For 10 point defects in crystals that contain silicon we have calculated the maximum shift of a host atom, outward shift of the neighbours and defect formation energy with PBEsol, using VASP, and the results are collected in the following table.

| crystal | crystal structure | defect | max. shift of a host atom (Å) | mean outward shift of neighbours (Å) | defect formation energy (eV) |
|---|---|---|---|---|---|
| NiSi3P4 | Fmm2 | P-on-Ni antisite, +0.75% biaxial strain in the (110) plane, cell of 32 atoms | 0.96 | 0.191 | 3.70 |
| SiPb3C2 | – | Si-on-Pb antisite (next to 1 Si), sheet, cell of 24 atoms | 0.44 | -0.012 | 0.90 |
| TaSiC2 | P3m1 | Ta vacancy, cell of 35 atoms | 0.43 | 0.133 | 3.10 |
| Co4Si3Ge | R3 | Ge-on-Co antisite (next to 6 Co, 1 Ge and 6 Si), cell of 32 atoms | 0.22 | 0.053 | 4.36 |
| Li2Si | R-3m | Li vacancy (13-fold site), cell of 23 atoms | 0.19 | -0.042 | 0.91 |
| CaNi4Si2Pb | P-6m2 | Pb vacancy, cell of 31 atoms | 0.19 | 0.022 | 1.89 |
| Si3Ge2SnN8 | Pm | Si-on-Ge antisite (site 1 of 2), cell of 28 atoms | 0.16 | -0.084 | -2.35 |
| PdPt3Si2 | Amm2 | Pd-on-Pt antisite (site 1 of 4), cell of 36 atoms | 0.04 | -0.013 | -0.07 |
| Si2GeC | R3m | Si-on-Ge antisite (site 1 of 2), cell of 32 atoms | 0.04 | -0.036 | -0.25 |
| SiGeSn2 | P-4m2 | Si-on-Ge antisite, +0.5% biaxial strain in the (001) plane, cell of 32 atoms | 0.03 | -0.034 | 0.22 |

The defect formation energy spans a range from -2.35 eV for the Si-on-Ge antisite in Si3Ge2SnN8 up to 4.36 eV for the Ge-on-Co antisite in Co4Si3Ge. As a broad tendency, the crystals with the larger outward shift of the neighbours are also those with the higher defect formation energy, but the tendency admits exceptions. Compare the Pd-on-Pt antisite in PdPt3Si2 with the Li vacancy in Li2Si. The outward shift of the neighbours is -0.013 Å for the Pd-on-Pt antisite in PdPt3Si2 and -0.042 Å for the Li vacancy in Li2Si, so that of the Pd-on-Pt antisite in PdPt3Si2 is larger. Even so, the defect formation energy of the Pd-on-Pt antisite in PdPt3Si2, -0.07 eV, is lower than that of the Li vacancy in Li2Si, 0.91 eV. All defects considered here are neutral. Their energies refer to exchange of atoms with the pure elements.